For 13 crystals of four elements, densities of states near the Fermi level were calculated with rev-vdW-DF2, using CP2K 2026.2. The table gives the results. Before these calculations, all structures had been relaxed with PBE+D3(BJ). No calculation went into the mean atomic mass. It is taken from the formula. These results say nothing about whether each crystal can be made. A few exist only on paper.

```json
[
  {"crystal": "NbWTeS3", "structure": "P3m1", "DOS within 0.2 eV of the Fermi level (states/eV per atom)": 0.73, "mean atomic mass (u)": 83.4},
  {"crystal": "TaNbS2O2", "structure": "Cm", "DOS within 0.2 eV of the Fermi level (states/eV per atom)": 0.43, "mean atomic mass (u)": 61.7},
  {"crystal": "ZrHfTe2Se2", "structure": "Pm", "DOS within 0.2 eV of the Fermi level (states/eV per atom)": 0.21, "mean atomic mass (u)": 113.8},
  {"crystal": "HfReSeS3", "structure": "P3m1", "DOS within 0.2 eV of the Fermi level (states/eV per atom)": 0.46, "mean atomic mass (u)": 90.0},
  {"crystal": "TiReSeS3", "structure": "P3m1", "DOS within 0.2 eV of the Fermi level (states/eV per atom)": 0.64, "mean atomic mass (u)": 68.2},
  {"crystal": "AlPd3Bi2I2", "structure": "I-4m2", "DOS within 0.2 eV of the Fermi level (states/eV per atom)": 0.37, "mean atomic mass (u)": 127.3},
  {"crystal": "TaReTe2S2", "structure": "P-6m2", "DOS within 0.2 eV of the Fermi level (states/eV per atom)": 0.59, "mean atomic mass (u)": 114.4},
  {"crystal": "NbReSeS3", "structure": "P3m1", "DOS within 0.2 eV of the Fermi level (states/eV per atom)": 0.76, "mean atomic mass (u)": 75.7},
  {"crystal": "TaWSe2S2", "structure": "P3m1", "DOS within 0.2 eV of the Fermi level (states/eV per atom)": 0.43, "mean atomic mass (u)": 97.8},
  {"crystal": "AlPd4RuI2", "structure": "I4/mmm", "DOS within 0.2 eV of the Fermi level (states/eV per atom)": 0.78, "mean atomic mass (u)": 100.9},
  {"crystal": "TaNbPdS6", "structure": "Cm", "DOS within 0.2 eV of the Fermi level (states/eV per atom)": 0.16, "mean atomic mass (u)": 63.6},
  {"crystal": "Hf2Te2SeS", "structure": "Pm", "DOS within 0.2 eV of the Fermi level (states/eV per atom)": 0.19, "mean atomic mass (u)": 120.5},
  {"crystal": "NbW2Se2S4", "structure": "Cm", "DOS within 0.2 eV of the Fermi level (states/eV per atom)": 0.34, "mean atomic mass (u)": 83.0}
]
```

In this table, mean atomic mass and density of states near the Fermi level show no clear relation.